## Molybdenum-doped crystals, calculated substitution energy and distance to the site's neighbours

Below are substitution energy and distance to the site's neighbours of 19 molybdenum-doped crystals. All values were calculated in Quantum ESPRESSO 7.5 with PBE.

```
crystal	crystal structure	defect	substitution energy (eV)	mean distance to neighbours (Å)
TaNO	P2_1/c	Mo-doped, cell of 24 atoms	3.28	2.086
ZrN	I4/mmm	Mo-doped, −0.75% biaxial strain in the (001) plane, cell of 32 atoms	3.13	2.297
NbBiO4	P2/c	Mo-doped, cell of 24 atoms	3.04	2.007
TaNbO5	Pm	Mo-doped, cell of 28 atoms	3.02	1.972
ZrTi2N3	P-3m1	Mo-doped, cell of 24 atoms	2.90	2.199
Hf3NbN4	Pm-3m	Mo-doped, cell of 32 atoms	2.88	2.270
VO	R-3m	Mo-doped, cell of 32 atoms	2.76	2.205
Li2NbBiO6	R3	Mo-doped, cell of 40 atoms	1.73	1.961
ZrHfW4	F-43m	Mo-doped, cell of 24 atoms	1.65	3.180
ZrTaC2	P4/mmm	Mo-doped, −1.6% biaxial strain in the (001) plane, cell of 32 atoms	1.56	2.302
TaNbC2	R-3m	Mo-doped, cell of 28 atoms	1.39	2.252
Ti2GeC	P6_3/mmc	Mo-doped, cell of 32 atoms	1.16	2.132
Tc	fcc	Mo-doped, cell of 27 atoms	0.26	2.764
Mn4Al11	P-1	Mo-doped, cell of 30 atoms	0.23	2.677
Ru3Re	P6_3/mmc	Mo-doped, cell of 24 atoms	0.05	2.715
V	bcc	Mo-doped, cell of 32 atoms	-0.32	2.607
WSi2	I4/mmm	Mo-doped, cell of 27 atoms	-0.49	2.625
WTe2	–	Mo-doped, sheet, cell of 36 atoms	-0.62	2.744
NiCu	P4/mmm	Mo-doped, cell of 32 atoms	-0.69	2.535
```

The distance to the site's neighbours ranges from 1.961 Å for Mo-doped Li2NbBiO6 to 3.180 Å for Mo-doped ZrHfW4. Where the substitution energy is higher, the distance to the site's neighbours is mostly smaller. Mo-doped ZrHfW4 is an exception: its substitution energy is higher than that of Mo-doped NiCu (1.65 eV against -0.69 eV), yet its distance to the site's neighbours is larger (3.180 Å against 2.535 Å). Mean distance to the site's neighbours: 2.850 Å for the 3 crystals that contain tungsten, 2.311 Å for the rest.